### Table of volume per atom and density of states near the Fermi level for crystals that contain caesium

The values in the table are computed ones: the volume per atom and density of states near the Fermi level of 15 crystals that contain caesium, from PBEsol runs in GPAW 26.7.0.

```json
[
  {"crystal": "CsSrFe4As4", "structure": "C2/m", "volume per atom (Å³)": 19.39, "DOS within 0.2 eV of the Fermi level (states/eV per atom)": 0.802},
  {"crystal": "Cs2HfVBr6", "structure": "P-3m1", "volume per atom (Å³)": 30.13, "DOS within 0.2 eV of the Fermi level (states/eV per atom)": 0.386},
  {"crystal": "CsVO2", "structure": "P4/mmm", "volume per atom (Å³)": 16.53, "DOS within 0.2 eV of the Fermi level (states/eV per atom)": 1.008},
  {"crystal": "Cs2AgBiSb2", "structure": "P-4m2", "volume per atom (Å³)": 37.82, "DOS within 0.2 eV of the Fermi level (states/eV per atom)": 0.195},
  {"crystal": "CsBi", "structure": "P4/mmm", "volume per atom (Å³)": 37.99, "DOS within 0.2 eV of the Fermi level (states/eV per atom)": 0.432},
  {"crystal": "CsTaTe3", "structure": "P6_3/mmc", "volume per atom (Å³)": 34.16, "DOS within 0.2 eV of the Fermi level (states/eV per atom)": 0.442},
  {"crystal": "CsGe", "structure": "Cmcm", "volume per atom (Å³)": 38.30, "DOS within 0.2 eV of the Fermi level (states/eV per atom)": 0.631},
  {"crystal": "Cs2TlAgCl6", "structure": "P4/mmm", "volume per atom (Å³)": 28.96, "DOS within 0.2 eV of the Fermi level (states/eV per atom)": 0.132},
  {"crystal": "Cs2PdF4", "structure": "I4/mmm", "volume per atom (Å³)": 19.81, "DOS within 0.2 eV of the Fermi level (states/eV per atom)": 0.240},
  {"crystal": "CsHfBr3", "structure": "P6_3/mmc", "volume per atom (Å³)": 31.23, "DOS within 0.2 eV of the Fermi level (states/eV per atom)": 0.445},
  {"crystal": "Cs2SiPbO4", "structure": "P-3m1", "volume per atom (Å³)": 16.89, "DOS within 0.2 eV of the Fermi level (states/eV per atom)": 0.503},
  {"crystal": "CsK", "structure": "P4/mmm", "volume per atom (Å³)": 87.03, "DOS within 0.2 eV of the Fermi level (states/eV per atom)": 0.951},
  {"crystal": "CsFeSb", "structure": "P4/nmm", "volume per atom (Å³)": 36.24, "DOS within 0.2 eV of the Fermi level (states/eV per atom)": 1.180},
  {"crystal": "CsTiICl2", "structure": "P4/mmm", "volume per atom (Å³)": 29.22, "DOS within 0.2 eV of the Fermi level (states/eV per atom)": 0.751},
  {"crystal": "CsSi", "structure": "Cmcm", "volume per atom (Å³)": 36.39, "DOS within 0.2 eV of the Fermi level (states/eV per atom)": 0.585}
]
```

Knowing the volume per atom of a crystal in this table tells you little about its density of states near the Fermi level. With nearly equal volume per atom (28.96 Å³ and 29.22 Å³), Cs2TlAgCl6 and CsTiICl2 still end up with quite different values of the density of states near the Fermi level, 0.132 states/eV per atom and 0.751 states/eV per atom.